# Crystals of space group P2/c that contain oxygen: computed lattice parameter b and band gap

The lattice parameter b and band gap of 6 crystals of space group P2/c that contain oxygen, calculated at the BLYP level with SIESTA 5.4.2, are listed in the table.

| crystal | b (Å) | band gap (eV) |
|---|---|---|
| ZrTiO4 | 5.5769 | 2.7 |
| HfTiO4 | 5.5563 | 2.7 |
| LaTaO4 | 5.8450 | 3.8 |
| ScTaO4 | 5.8156 | 3.9 |
| YTaO4 | 5.6251 | 3.9 |
| LuTaO4 | 5.8497 | 4.2 |

A broad positive correlation between lattice parameter b and band gap is observed, with a larger lattice parameter b mostly going together with a larger band gap. An exception is provided by LaTaO4 and YTaO4: LaTaO4 has the larger lattice parameter b (5.8450 Å against 5.6251 Å), yet its band gap is smaller (3.8 eV against 3.9 eV).